### Defect formation energy and outward shift of the neighbours of point defects in crystals that contain tellurium

In this exercise we look at 15 point defects in crystals that contain tellurium. For each one, the defect formation energy and outward shift of the neighbours were calculated with r2SCAN, using VASP 6.6.1.

| crystal | crystal structure | defect | defect formation energy (eV) | mean outward shift of neighbours (Å) |
|---|---|---|---|---|
| CrSiTe3 | – | Si-on-Cr antisite, sheet, cell of 30 atoms | 1.784 | 0.05 |
| Ge4Te3Se | Pm | Se-on-Te antisite (site 1 of 2), cell of 32 atoms | −0.248 | −0.05 |
| SrHfSb2Te2 | P4mm | Hf-on-Sb antisite, cell of 24 atoms | −0.027 | 0.04 |
| Hg6Te3Se2S | P3m1 | Se vacancy (site 1 of 2), cell of 35 atoms | 1.510 | 0.02 |
| Sn2Pb3Te4Se | R3m | Se-on-Sn antisite (site 2 of 2), cell of 30 atoms | 1.454 | 0.04 |
| Pb3TeSe2 | P2/m | Te vacancy, cell of 23 atoms | 2.141 | −0.18 |
| Sn3TeSe2 | Immm | Se-on-Te antisite, cell of 30 atoms | −0.366 | −0.09 |
| GeSb2Te4 | R-3m | Te-on-Ge antisite, cell of 28 atoms | 0.151 | 0.12 |
| Zn4Te3Se | Amm2 | Te-on-Se antisite, cell of 32 atoms | 0.394 | 0.13 |
| RhTe2 | Pa-3 | Rh-on-Te antisite, cell of 24 atoms | 3.170 | −0.07 |
| MgCd4Te2Se3 | Cm | Se vacancy (next to 4 Cd), cell of 29 atoms | 3.044 | −0.18 |
| SrTe | rock salt | Sr vacancy, cell of 31 atoms | 2.430 | 0.04 |
| Zn2CdTe3 | P3m1 | Zn-on-Cd antisite, cell of 24 atoms | −0.090 | −0.14 |
| Zn3Te2Se | P3m1 | Se-on-Te antisite (site 1 of 2), cell of 24 atoms | −0.508 | −0.12 |
| GaIn2Te3 | P-3m1 | In vacancy, cell of 23 atoms | 0.324 | 0.06 |

The defect formation energy and the outward shift of the neighbours do not seem to follow each other here in any clear way.